### Mean nearest-neighbour distance and surface energy of films with (101) faces

The table lists mean nearest-neighbour distance and surface energy for 11 films with (101) faces, calculated with PBEsol in the unnamed code.

\begin{tabular}{lrrrr}
\hline
crystal & crystal structure & film & mean nearest-neighbour distance (Å) & surface energy (J/m²) \\
\hline
Cu2Ag3(101) & P4/nmm & 5.6 Å & 2.608 & 1.30 \\
Zr2Fe(101) & I4/mcm & 4.2 Å & 2.421 & 1.88 \\
Mg2Pt(101) & I4/mcm & 10.5 Å & 2.640 & 1.26 \\
Zr2Ga(101) & I4/mcm & 4.2 Å & 2.792 & 1.87 \\
GdNbO4(101) & I4\_1/a & 9.4 Å & 1.942 & 1.05 \\
InBi(101) & P4/nmm & 10.4 Å & 3.080 & 0.39 \\
TaMoN(101) & P4/nmm & 11.4 Å & 2.125 & 3.53 \\
V5S4(101) & I4/m & 8.8 Å & 2.291 & 1.86 \\
VO2(101) & rutile & 4.8 Å & 1.768 & 0.93 \\
CoSn2(101) & I4/mcm & 4.1 Å & 2.595 & 1.00 \\
Zr2Ni(101) & I4/mcm & 10.0 Å & 2.605 & 1.98 \\
\hline
\end{tabular}

The mean nearest-neighbour distance and the surface energy do not follow each other in any clear way here. The surface energy is highest for TaMoN(101) at 3.53 J/m² and lowest for InBi(101) at 0.39 J/m².